# Films with (11-20) faces: band gap, electron affinity and surface energy

Here are 11 films with (11-20) faces with their band gap, electron affinity and surface energy. These values come from PBEsol calculations run in VASP 6.6.1.

```
crystal,crystal structure,film,band gap (eV),electron affinity (eV),surface energy (J/m²)
Ga3AlAs4(11-20),R3m,6.0 Å,0.15,4.952,0.76
Al2GaN3(11-20),P-3m1,7.3 Å,0.22,4.361,2.90
AlGaBi2(11-20),P3m1,11.2 Å,0.41,3.972,0.38
Ge2SnS3(11-20),P3m1,5.8 Å,0.47,4.022,0.41
GaIn4Sb5(11-20),R3m,9.1 Å,0.67,3.923,0.43
Al2SbAs(11-20),P3m1,10.4 Å,1.01,4.034,0.56
ZnSiN2(11-20),P3m1,9.1 Å,1.09,4.098,1.14
InSb(11-20),wurtzite,4.6 Å,1.32,3.696,0.36
Zn4HgTe5(11-20),R3m,8.7 Å,1.42,3.721,0.27
CdPb3S4(11-20),R-3m,4.1 Å,1.98,3.031,0.24
LiAlO2(11-20),R-3m,11.2 Å,3.62,2.238,2.21
```

There is a general tendency for the electron affinity to be smaller when the band gap is larger, but it is a tendency, not a strict rule. For ZnSiN2(11-20) and AlGaBi2(11-20), the band gap is 1.09 eV and 0.41 eV, and the electron affinity is 4.098 eV and 3.972 eV. Here the crystal with the larger band gap has the larger electron affinity, against the tendency.

Among the 4 crystals that contain gallium, the mean band gap is 0.36 eV. The remaining crystals give 1.56 eV. In this set, LiAlO2(11-20) has the largest band gap, 3.62 eV, and Ga3AlAs4(11-20) the smallest, 0.15 eV.